This table gives calculated values of the lattice parameter b, Poisson's ratio and mean nearest-neighbour distance for 6 crystals of space group Pm that contain germanium. All calculations were carried out with MACE-MPA-0 in MACE 0.3.16.

| crystal | b (Å) | Poisson's ratio | mean nearest-neighbour distance (Å) |
|---|---|---|---|
| Pd3PtSi3Ge | 3.4654 | 0.326 | 2.460 |
| Pd2PtIrSi2Ge2 | 3.5960 | 0.330 | 2.458 |
| CoPt3Si2Ge2 | 3.5545 | 0.336 | 2.413 |
| CoPd3Si2Ge2 | 3.3853 | 0.324 | 2.405 |
| Ni2Pd2Si3Ge | 3.3258 | 0.312 | 2.377 |
| CoNi3Si2Ge2 | 3.3116 | 0.300 | 2.315 |

At the top of the range for Poisson's ratio is CoPt3Si2Ge2, with 0.336. At the bottom is CoNi3Si2Ge2, with 0.300. On the whole, the lattice parameter b is larger where the Poisson's ratio is higher. CoPt3Si2Ge2 and Pd2PtIrSi2Ge2 go against this tendency. The Poisson's ratio is higher for CoPt3Si2Ge2 (0.336) than for Pd2PtIrSi2Ge2 (0.330), whereas the lattice parameter b of CoPt3Si2Ge2, 3.5545 Å, is smaller than that of Pd2PtIrSi2Ge2, 3.5960 Å. The series CoNi3Si2Ge2 0.300, CoPd3Si2Ge2 0.324, CoPt3Si2Ge2 0.336 differs in one element only, taken successively down its group. Along it, the Poisson's ratio rises each time. For the 3 crystals that contain platinum, the mean Poisson's ratio comes to 0.331. For all other crystals it is 0.312.